### Formation energy, net spin moment per atom and volume per atom computed for crystals of four elements

The table lists the formation energy, net spin moment per atom and volume per atom of 6 crystals of four elements, calculated with r2SCAN+rVV10 in the unnamed code. No calculation is needed for the mean atomic mass, since the formula determines it.

| crystal | mean atomic mass (u) | formation energy (eV/atom) | net moment per atom (μB) | volume per atom (Å³) |
|---|---|---|---|---|
| CoAuH4O4 (P-1) | 32.4 | -0.867 | 0.2 | 9.48 |
| KMnAgCl6 (P312) | 46.1 | -1.324 | 0.3 | 26.77 |
| Ti2VSe2S4 (P3m1) | 48.1 | -1.326 | 0.1 | 19.62 |
| Li12Mn4SO11 (Amm2) | 18.3 | -1.995 | 0.6 | 10.50 |
| MgMnW2O8 (P2) | 47.9 | -2.521 | 0.4 | 11.05 |
| SrYFe2O5 (P4/mmm) | 40.9 | -2.571 | 0.9 | 12.08 |

Compared pair by pair, the crystal whose net spin moment per atom is larger usually has the lower formation energy. The tendency does not hold for CoAuH4O4 and Ti2VSe2S4. Although CoAuH4O4 has a larger net spin moment per atom (0.2 μB against 0.1 μB), its formation energy of -0.867 eV/atom is higher than the -1.326 eV/atom of Ti2VSe2S4. The formation energy is highest for CoAuH4O4, at -0.867 eV/atom, and lowest for SrYFe2O5, at -2.571 eV/atom.

Keep in mind that such calculations do not show whether a crystal can be made. Some of the crystals listed exist only on paper.